# Shear modulus and bulk modulus of crystals that contain lithium

The table below gives the shear modulus and bulk modulus of 13 crystals that contain lithium. All values were obtained from r2SCAN+D3(BJ) calculations carried out in GPAW.

```
crystal,shear modulus (GPa),bulk modulus (GPa)
Li3Ag (Fm-3m),8,28
LiPSe2 (C2/m),17,24
LiInS2 (I-42d),18,43
LiPSe2 (Cc),18,26
Li3Pb (Fm-3m),20,29
Li6IBrCl4 (Cmmm),21,32
LiIn (CsCl type),24,39
Li3BrCl2 (I4/mmm),24,35
Li3Ge (Fm-3m),27,36
Li2Se (antifluorite),29,37
LiMg2Ag (Heusler),31,52
Li3P (Fm-3m),44,49
LiZnAs (half-Heusler),49,63
```

In general, the bulk modulus tends to be higher where the shear modulus is higher. The comparison of Li3BrCl2 with LiInS2 runs counter to this trend. Although Li3BrCl2 has the higher shear modulus of the two (24 GPa against 18 GPa), its bulk modulus is lower (35 GPa against 43 GPa). LiZnAs shows the highest shear modulus (49 GPa) and Li3Ag the lowest (8 GPa).